### Computed band gaps for crystals that contain selenium

The table below collects the band gaps for 10 crystals that contain selenium, computed with PBE+D3(BJ) in GPAW. Before any of these calculations, the crystal structures had been relaxed with PBEsol, which is another method. Mean atomic mass is different: there is no calculation behind it, just the chemical formula.

```
crystal          structure  band gap (eV)  mean atomic mass (u)
Mg4TeSe2S             P2/m          0.884                 51.85
Zn3Se2S             Cmc2_1          1.692                 64.36
Si2GeSnSe8              P2          1.246                 73.27
AgSe                  C2/c          0.000                 93.42
InAgSe2               P3m1          0.000                 95.16
CdSe           zinc blende          0.595                 95.69
In2Ag2Te3Se           Amm2          0.000                113.39
Cd4Te3Se             P-43m          0.616                113.93
Cd3Hg3Te2SeS3         P31m          0.000                114.11
Hg2SeS              Pmc2_1          0.000                128.05
```

On average, the 3 crystals that contain silver come to a band gap of 0.000 eV, while the remaining crystals average 0.719 eV. There's a trend here: go to a higher mean atomic mass and the band gap tends to be smaller. Take Cd4Te3Se and AgSe, though. The mean atomic mass of Cd4Te3Se is higher, 113.93 u to 93.42 u, but its band gap, at 0.616 eV, is larger than the 0.000 eV of AgSe.

Measured band gaps are usually larger than those calculated with PBE+D3(BJ).